In the table below are the gap between filled and empty levels and substitution energy of 9 point defects in crystals that contain oxygen. These values were not taken from elsewhere but calculated by us with PBEsol in the unnamed code.

```
crystal    crystal structure                      defect  gap between filled and empty levels (eV)  substitution energy (eV)
Bi2SeO2               I4/mmm  In-doped, cell of 25 atoms                                     0.695                      0.02
HfSiO4                  P2_1  Al-doped, cell of 24 atoms                                     0.000                      2.63
MgZnO2                  P3m1  Cu-doped, cell of 32 atoms                                     0.000                      2.64
Ni2SiO4               spinel  Pt-doped, cell of 28 atoms                                     0.000                      3.24
MgSiO3                  C2/c   B-doped, cell of 40 atoms                                     0.188                      3.72
MgZnCdO3                P3m1   N-doped, cell of 36 atoms                                     0.000                      4.77
BaTi2PbO6               I4mm   N-doped, cell of 40 atoms                                     0.323                      5.07
Sr3Ti2O7              I4/mmm   P-doped, cell of 48 atoms                                     0.382                      7.68
MgO2                    Pa-3  Te-doped, cell of 48 atoms                                     0.046                      8.13
```

No consistent trend links the gap between filled and empty levels to the substitution energy across these crystals. On average, the gap between filled and empty levels is 0.058 eV among the 4 crystals that contain magnesium, compared with 0.280 eV among the rest of the table.